Below you'll find the static permittivity and maximum zone-centre phonon frequency without LO shift of 13 crystals that contain lithium. Everything was calculated in VASP at the PBEsol level.

```
crystal,structure,static relative permittivity,"max. phonon at Γ, no LO shift (cm⁻¹)"
LiPO3,R-3c,7.13,1212
Li8SnO6,R-3,11.12,633
CsLiCl2,P4/nmm,7.48,385
LiMgN,Pnma,11.45,610
LiSrH3,cubic perovskite,14.59,1092
LiGaF4,P-43m,8.39,620
NaLi2P,Heusler,14.97,350
LiGaO2,Pna2_1,6.97,689
LiInTe2,I-42d,10.03,328
Li2SnF6,P-31m,6.97,551
Li2HgI4,P-42m,7.33,321
LiAlH4,P-43m,12.67,1892
LiCuCl2,Pmn2_1,5.51,372
```

If you try to line up maximum zone-centre phonon frequency without LO shift against static permittivity here, no pattern really shows up.